# Computed values of transverse speed of sound and minimum optical phonon frequency across crystals that contain cadmium

Listed below are 12 crystals that contain cadmium together with their transverse speed of sound and minimum optical phonon frequency. Each value is the result of a MACE-MPA-0+D3(BJ) calculation performed in MACE.

| crystal | transverse speed of sound (km/s) | min. optical phonon at Γ (cm⁻¹) |
|---|---|---|
| ZnCdSn2O6 (R3) | 2.507 | 109.4 |
| Cd4Te2SeS (Cm) | 1.494 | 27.8 |
| Cd3Hg3Se5S (P3m1) | 1.266 | 14.6 |
| MgZn2CdO4 (R3m) | 2.453 | 43.1 |
| Zn4CdTeSe4 (Imm2) | 1.869 | 24.7 |
| Cd4HgSe5 (P6_3mc) | 1.371 | 10.8 |
| CdHg4S5 (I-4m2) | 1.362 | 18.9 |
| CdAgPO4 (Cmcm) | 2.265 | 46.5 |
| Zn2Be3Cd2Se7 (R3m) | 2.217 | 23.3 |
| MgCd3Se2S2 (Cmm2) | 1.653 | 37.2 |
| MgCd4Te2Se3 (R3m) | 1.527 | 19.8 |
| Zn3CdO4 (R-3m) | 2.887 | 79.4 |

In general, the minimum optical phonon frequency is higher where the transverse speed of sound is higher, with some exceptions. Not every pair follows the trend, however. Zn2Be3Cd2Se7 has a higher transverse speed of sound than Cd4Te2SeS, with 2.217 km/s compared with 1.494 km/s, but its minimum optical phonon frequency of 23.3 cm⁻¹ is lower than the 27.8 cm⁻¹ of Cd4Te2SeS. Of the crystals in the table, Zn3CdO4 has the highest transverse speed of sound at 2.887 km/s, and Cd3Hg3Se5S the lowest at 1.266 km/s.